The table below lists the surface energy and mean nearest-neighbour distance of 8 films with (110) faces, all calculated with SevenNet-0 in SevenNet.

| crystal | crystal structure | film | surface energy (J/m²) | mean nearest-neighbour distance (Å) |
|---|---|---|---|---|
| TaBO4(110) | I4_1/amd | 6.6 Å | 1.4 | 1.5844 |
| AlN(110) | zinc blende | 9.3 Å | 2.2 | 1.8601 |
| Bi2SeO6(110) | Ccce | 5.3 Å | 0.2 | 1.8975 |
| Hf2TiN3(110) | I4/mmm | 8.9 Å | 1.2 | 2.1047 |
| AlCo(110) | CsCl type | 8.1 Å | 2.0 | 2.4184 |
| Al2CoNi(110) | P4/mmm | 6.1 Å | 1.5 | 2.4278 |
| Li2GaIr(110) | F-43m | 8.4 Å | 0.8 | 2.4565 |
| NbP(110) | I4_1md | 8.3 Å | 1.6 | 2.4654 |

The largest mean nearest-neighbour distance here belongs to NbP(110), at 2.4654 Å. The smallest mean nearest-neighbour distance belongs to TaBO4(110), at 1.5844 Å. As far as this table goes, the mean nearest-neighbour distance doesn't follow the surface energy in any consistent way.